Using VASP with PBE, the change in volume per atom and distance to the site's neighbours were calculated for 15 point defects in crystals that contain arsenic. The table below shows what came out.

\begin{tabular}{lrrrr}
\hline
crystal & crystal structure & defect & change in volume (\%) & mean distance to neighbours (Å) \\
\hline
KMgAs & P4/nmm & Cu-doped, cell of 24 atoms & -1.84 & 2.675 \\
CdPd5As & P4/mmm & Si-doped, cell of 28 atoms & -0.80 & 2.461 \\
PtAs2 & Pa-3 & Pb-doped, cell of 24 atoms & 2.62 & 2.673 \\
Al2GaInSb2As2 & Pm & Cd-doped, +1.2\% biaxial strain in the (001) plane, cell of 32 atoms & 0.74 & 2.742 \\
TiAs & P6\_3/mmc & P-doped, cell of 32 atoms & -0.64 & 2.563 \\
Al2GaSb2As & P3m1 & Se-doped, cell of 24 atoms & -0.42 & 2.630 \\
AlGaBAs3 & P3m1 & Zn-doped, cell of 36 atoms & -0.58 & 2.403 \\
Al4GaSb4As & Cm & Zn-doped, cell of 30 atoms & -0.33 & 2.606 \\
SrZn2As2 & P-3m1 & Te-doped, cell of 30 atoms & 2.84 & 2.867 \\
PdAs2 & Pa-3 & 6.25\% S & -0.33 & 2.486 \\
In5As2P3 & Imm2 & 10\% Zn & -2.65 & 2.469 \\
Li2Mg3As2S & P4/mmm & Sb-doped, cell of 32 atoms & 2.27 & 2.916 \\
In2AsN & Pmn2\_1 & 12.5\% S, +2.4\% biaxial strain in the (001) plane & -0.24 & 2.668 \\
Ga4InAs4P & Cm & 25\% Zn & -0.77 & 2.440 \\
Al4SbAs3 & Amm2 & 25\% Ge & -1.50 & 2.467 \\
\hline
\end{tabular}

There is a tendency in the table: where the change in volume per atom is larger, the distance to the site's neighbours is usually larger as well. It is a tendency, not a strict law, so some crystals may not follow it. We can see an exception when we compare PdAs2 with 6.25% S with Cu-doped KMgAs. PdAs2 with 6.25% S has the larger change in volume per atom (−0.33 % against −1.84 %), and yet its distance to the site's neighbours of 2.486 Å is smaller than the 2.675 Å of Cu-doped KMgAs. Among these crystals, the change in volume per atom is largest for Te-doped SrZn2As2, where it reaches 2.84 %. It is smallest for In5As2P3 with 10% Zn, at −2.65 %.